**Crystals that contain nitrogen: elastic constant C44, shear modulus, minimum optical phonon frequency and elastic constant C11**

This section reports calculated values of the elastic constant C44, shear modulus, minimum optical phonon frequency and elastic constant C11 for 19 crystals that contain nitrogen. All calculations were carried out in UPET 0.3.1 at the PET-OMat-S level.

| crystal | structure | C44 (GPa) | shear modulus (GPa) | min. optical phonon at Γ (cm⁻¹) | C11 (GPa) |
|---|---|---|---|---|---|
| Hf3C2N | I4/mmm | 164 | 179.8 | 131.7 | 478.8 |
| Sc5VN6 | P-3m1 | 155 | 156.8 | 109.8 | 405.9 |
| TiNb3C2N2 | R3m | 142 | 143.1 | 97.1 | 471.5 |
| HfTiN2 | P4/mmm | 111 | 140.8 | 195.9 | 443.0 |
| Sc5In2N7 | I4/mmm | 131 | 123.7 | 84.4 | 376.3 |
| NbMoN2 | P-6 | 120 | 110.4 | 142.5 | 417.1 |
| Al2GaB2N5 | R3m | 116 | 110.0 | 116.0 | 335.9 |
| ScAlIn2N4 | R3m | 96 | 104.3 | 97.3 | 344.9 |
| ZrNb4CrN6 | P3m1 | 125 | 95.1 | 72.6 | 373.4 |
| AlWN2 | P3m1 | 78 | 87.9 | 171.3 | 333.6 |
| Ga3In2N5 | R3m | 63 | 76.6 | 60.5 | 254.8 |
| GaCo2NiN | P4/mmm | 41 | 66.6 | 84.7 | 345.7 |
| HfSi5N8 | I-4 | 133 | 62.5 | 86.3 | 267.7 |
| Ge3Sn3N8 | R3 | 52 | 56.6 | 91.1 | 203.8 |
| YAlN2 | R3m | 23 | 42.9 | 149.2 | 197.9 |
| Al2In3P4N | R3m | 32 | 37.5 | 40.5 | 129.0 |
| GaB3SbN3 | R3m | 12 | 36.5 | 184.3 | 265.3 |
| In3P2N | P3m1 | 29 | 31.9 | 45.5 | 112.5 |
| Na2PbPN | P4/mmm | 26 | 21.8 | −110.2 | 81.7 |

Among the entries, Hf3C2N has the highest shear modulus, at 179.8 GPa, and Na2PbPN has the lowest shear modulus, at 21.8 GPa. As a rule, though not without exceptions, a higher shear modulus is accompanied by a higher elastic constant C11. Against this tendency, Sc5VN6 has a higher shear modulus than HfTiN2 (156.8 GPa and 140.8 GPa) but a lower elastic constant C11 (405.9 GPa and 443.0 GPa). Al2GaB2N5 and ZrNb4CrN6 also depart from the tendency. The shear modulus of Al2GaB2N5 is higher (110.0 GPa compared with 95.1 GPa), but its elastic constant C11 is lower, at 335.9 GPa against 373.4 GPa for ZrNb4CrN6. The 3 crystals that contain phosphorus have a mean shear modulus of 30.4 GPa, compared with 99.6 GPa for the remaining ones. Negative entries in the phonon frequency table represent imaginary frequencies. Their presence shows that the structure, as given, is not stable. These calculations do not establish that each of the crystals can be prepared, and some have so far been described only on paper.